A table of effective electron mass and minimum direct gap for crystals that contain phosphorus

We used GPAW 26.7.0 with GLLB-SC to calculate the effective electron mass and minimum direct gap of 12 crystals that contain phosphorus. The table shows what came out. The structures we used were relaxed beforehand with a different method, PBE.

```
crystal       structure  electron mass (mₑ)  minimum direct gap (eV)
AlP         zinc blende               0.340                      4.6
BaCd2P2           P-3m1               0.162                      1.5
Ag5PS4Cl2          Amm2               0.250                      2.9
Cd4PTe2Br          Pmm2               0.109                      0.9
B6PN5                Cm               0.486                      2.8
Ga4SbAsP2          Pmm2               0.057                      0.6
AlIn4P5            Imm2               0.109                      1.8
AlGa6InP8            Pm               0.171                      2.3
Li3PS4            I-42m               1.304                      4.9
Ga8As3P5             Pm               0.175                      1.6
MgGeP2            I-42d               0.460                      2.6
Al3As2PO12           C2               0.752                      7.3
```

In general, the effective electron mass and the minimum direct gap go up together, although not in every case. This does not hold for B6PN5 and AlP, though: the effective electron mass of B6PN5 is larger (0.486 mₑ compared with 0.340 mₑ), yet its minimum direct gap is smaller than that of AlP (2.8 eV compared with 4.6 eV).